**The work function and density of states near the Fermi level of films with (11-20) faces that contain carbon**

The table below lists the work function and density of states near the Fermi level of 10 films with (11-20) faces that contain carbon. I calculated all values with LDA in SIESTA. For the structures themselves I relied on a prior relaxation with PBE.

```
crystal          crystal structure   film  work function (eV)  DOS within 0.2 eV of the Fermi level (states/eV per atom)
WSiC2(11-20)                P6_3mc  7.8 Å               4.797                                                        0.3
Si2Ge5C3(11-20)                R3m  5.2 Å               4.785                                                        0.3
TaSiC2(11-20)                 P3m1  9.7 Å               4.053                                                        0.3
ZrHfC2(11-20)                 R-3m  9.9 Å               3.344                                                        0.3
Si3C(11-20)                    R3m  5.1 Å               5.095                                                        0.4
NbSiC2(11-20)               P6_3mc  8.0 Å               3.893                                                        0.4
Zr3NbC4(11-20)                R-3m  4.9 Å               3.560                                                        0.5
TiWC(11-20)                   P3m1  4.5 Å               3.470                                                        0.8
Nb2C(11-20)              CdI2 type  4.7 Å               3.336                                                        0.9
TaNbC(11-20)                  P3m1  6.3 Å               3.336                                                        0.9
```

Crystals with a larger work function mostly have a lower density of states near the Fermi level. Compare Si3C(11-20) with TaSiC2(11-20). Although Si3C(11-20) has the larger work function, 5.095 eV against 4.053 eV, its density of states near the Fermi level of 0.4 states/eV per atom is higher than that of TaSiC2(11-20), 0.3 states/eV per atom. The 5 crystals that contain silicon have a mean work function of 4.525 eV, the others one of 3.409 eV.